**Results for crystals of space group I-4m2: elastic constant C13 and elastic constant C12**

Calculated values of elastic constant C13 and elastic constant C12 are given for 6 crystals of space group I-4m2. All calculations were carried out in the unnamed plane-wave code at the HSE06 level.

```
crystal    C13 (GPa)  C12 (GPa)
BaMgGa3           27      28.83
Mg2Cd3S5          52      34.73
Mg2Cd3Se5         43      29.17
BaMgSi3           47      38.50
SrZnCuGe2         40      24.58
Mg2Cd3Te5         33      21.90
```

- In general, a higher elastic constant C12 goes with a higher elastic constant C13 in this table, although the relation does not hold for every pair.
- An exception to this tendency is BaMgGa3: its elastic constant C12 is higher than that of SrZnCuGe2 (28.83 GPa against 24.58 GPa), yet its elastic constant C13 is lower (27 GPa against 40 GPa).
- For the series Mg2Cd3S5 52 GPa, Mg2Cd3Se5 43 GPa, Mg2Cd3Te5 33 GPa, where only one element changes down its group, the elastic constant C13 is found to decrease monotonically.